For 9 crystals of space group P3m1 that contain chlorine, the minimum direct gap, effective hole mass, mean nearest-neighbour distance and effective electron mass were calculated with PBE, using VASP 6.6.1, and the results are collected in the following table.

```json
[
  {"crystal": "Cs3BiSbCl9", "minimum direct gap (eV)": 2.88, "hole mass (mₑ)": 1.3, "mean nearest-neighbour distance (Å)": 2.8929, "electron mass (mₑ)": 1.07},
  {"crystal": "Rb3BiSbCl9", "minimum direct gap (eV)": 2.84, "hole mass (mₑ)": 1.2, "mean nearest-neighbour distance (Å)": 2.8433, "electron mass (mₑ)": 1.00},
  {"crystal": "Na2LiBr2Cl", "minimum direct gap (eV)": 4.29, "hole mass (mₑ)": 1.1, "mean nearest-neighbour distance (Å)": 2.8385, "electron mass (mₑ)": 0.36},
  {"crystal": "Cs3SbAsCl9", "minimum direct gap (eV)": 2.53, "hole mass (mₑ)": 1.2, "mean nearest-neighbour distance (Å)": 2.8011, "electron mass (mₑ)": 0.73},
  {"crystal": "K3BiSbCl9", "minimum direct gap (eV)": 2.84, "hole mass (mₑ)": 1.0, "mean nearest-neighbour distance (Å)": 2.7894, "electron mass (mₑ)": 0.94},
  {"crystal": "CsAu3SbCl", "minimum direct gap (eV)": 0.91, "hole mass (mₑ)": 0.3, "mean nearest-neighbour distance (Å)": 2.7779, "electron mass (mₑ)": 0.21},
  {"crystal": "Na3BiSbCl9", "minimum direct gap (eV)": 2.79, "hole mass (mₑ)": 0.7, "mean nearest-neighbour distance (Å)": 2.6464, "electron mass (mₑ)": 0.89},
  {"crystal": "CsAu3PCl", "minimum direct gap (eV)": 0.78, "hole mass (mₑ)": 0.3, "mean nearest-neighbour distance (Å)": 2.5901, "electron mass (mₑ)": 0.17},
  {"crystal": "Cu2BrCl", "minimum direct gap (eV)": 0.45, "hole mass (mₑ)": 0.7, "mean nearest-neighbour distance (Å)": 2.3836, "electron mass (mₑ)": 0.18}
]
```

- As the effective hole mass increases, the mean nearest-neighbour distance mostly increases too.
- An exception is Cu2BrCl. Its effective hole mass of 0.7 mₑ exceeds the 0.3 mₑ of CsAu3SbCl, but its mean nearest-neighbour distance, 2.3836 Å, is smaller than that of CsAu3SbCl, 2.7779 Å.
- The mean nearest-neighbour distance increases at every step of the series Na3BiSbCl9 2.6464 Å, K3BiSbCl9 2.7894 Å, Rb3BiSbCl9 2.8433 Å, Cs3BiSbCl9 2.8929 Å, in which one element is replaced by the next one down its group.

Some of these crystals exist only on paper, and calculations of this kind do not show whether all of them can be made.